## Table of elastic constant C33 and Young's modulus for crystals of space group R3m

This page collects the calculated elastic constant C33 and Young's modulus of 16 crystals of space group R3m, obtained with PET-MAD-S 1.6 in UPET. Mean atomic masses come from the formulas, not from the calculations.

| crystal | C33 (GPa) | mean atomic mass (u) | Young's modulus (GPa) |
|---|---|---|---|
| GaInBiSb | 78.99 | 128.8 | 54.5 |
| Ga3In2Sb5 | 91.95 | 104.8 | 63.1 |
| AlGa5InSb7 | 95.39 | 95.9 | 67.0 |
| NaLaTeSe | 43.74 | 92.1 | 49.8 |
| Zn4Te3Se | 94.64 | 90.4 | 64.5 |
| AlInSbAs | 99.54 | 84.6 | 64.6 |
| Si3Ge2Sn5 | 104.23 | 82.3 | 69.8 |
| Ga3InSb2P2 | 119.56 | 78.7 | 83.1 |
| In4AsP2N | 145.02 | 76.3 | 80.6 |
| Al2Ga2InAs5 | 132.22 | 68.3 | 92.0 |
| SiGe9 | 125.71 | 68.2 | 94.7 |
| TiWSiC | 367.90 | 68.0 | 249.1 |
| InBAsN | 285.28 | 53.6 | 148.8 |
| MgGeSeS | 108.15 | 52.0 | 69.6 |
| Al5B2As5P2 | 192.60 | 42.4 | 129.8 |
| Al2GaB2P5 | 252.03 | 30.0 | 165.0 |

Crystals with a higher Young's modulus mostly have a higher elastic constant C33 as well. Not all crystals follow this. SiGe9 has a higher Young's modulus than In4AsP2N (94.7 GPa against 80.6 GPa) but a lower elastic constant C33 (125.71 GPa against 145.02 GPa).